Computed values: formation energy and mean nearest-neighbour distance of crystals of space group P-43m

Calculations with r2SCAN in VASP gave the formation energy and mean nearest-neighbour distance of 19 crystals of space group P-43m. These values are collected in the table.

```
crystal	formation energy (eV/atom)	mean nearest-neighbour distance (Å)
ZnGa3N4	-0.36	1.951
Ti3SiC4	-0.24	1.964
Ta3SiC4	0.00	1.984
Zr3HfO8	-3.79	2.085
Si3P4	-0.14	2.271
Ca4H7F	-1.10	2.347
Ca4H3F5	-2.90	2.355
VCu3Se4	-0.58	2.366
Si3As4	-0.05	2.398
La3ZnO4	-2.64	2.404
TaSi3Ge4	0.41	2.439
Zn3CdSe4	-0.81	2.487
Zr3HfS8	-1.58	2.533
HfTi3Se8	-0.95	2.625
Zr3HfSe8	-1.28	2.668
Na3YZnSe4	-1.17	2.682
Ge4SnPb3	0.19	2.705
LiAuSb	-0.27	2.777
Y4As2Te3	-1.07	2.935
```

Sorting by the formation energy does not sort the mean nearest-neighbour distance in any clear way. In the series Zr3HfO8 −3.79 eV/atom, Zr3HfS8 −1.58 eV/atom, Zr3HfSe8 −1.28 eV/atom, one element changes, going down a group. The formation energy rises at each step.